# Values of minimum direct gaps in crystals that contain gallium

Calculations with HSE06@PBE, run in GPAW, provide the minimum direct gaps of the 11 crystals that contain gallium below. Before these calculations, a relaxation with PBEsol fixed the crystal structures. The mean atomic mass does not come from the calculations. It follows from the formula.

| crystal | structure | minimum direct gap (eV) | mean atomic mass (u) |
|---|---|---|---|
| GaP | Pa-3 | 0.871 | 50 |
| AlGaIn6N8 | P3m1 | 1.304 | 56 |
| YGa3In2N6 | P3m1 | 1.583 | 51 |
| GaCdSbS4 | I-4 | 1.880 | 62 |
| Ga2InP3 | C222_1 | 2.104 | 58 |
| Al3GaB2P6 | P31m | 2.129 | 30 |
| Al2Ga2Bi2O9 | Pbam | 3.934 | 50 |
| Ga2SnO4 | Ama2 | 4.103 | 46 |
| AlGa3B2N6 | Cm | 4.225 | 28 |
| GaB2N3 | Imm2 | 4.566 | 22 |
| GaHO2 | Pnma | 5.376 | 26 |

As a rule, the minimum direct gap is smaller where the mean atomic mass is higher, with some exceptions. One exception involves Ga2InP3 and GaP. The mean atomic mass of Ga2InP3 (58 u) exceeds that of GaP (50 u), while its minimum direct gap (2.104 eV) is larger than that of GaP (0.871 eV). The 3 crystals that contain oxygen have a mean minimum direct gap of 4.471 eV, the others a mean of 2.333 eV.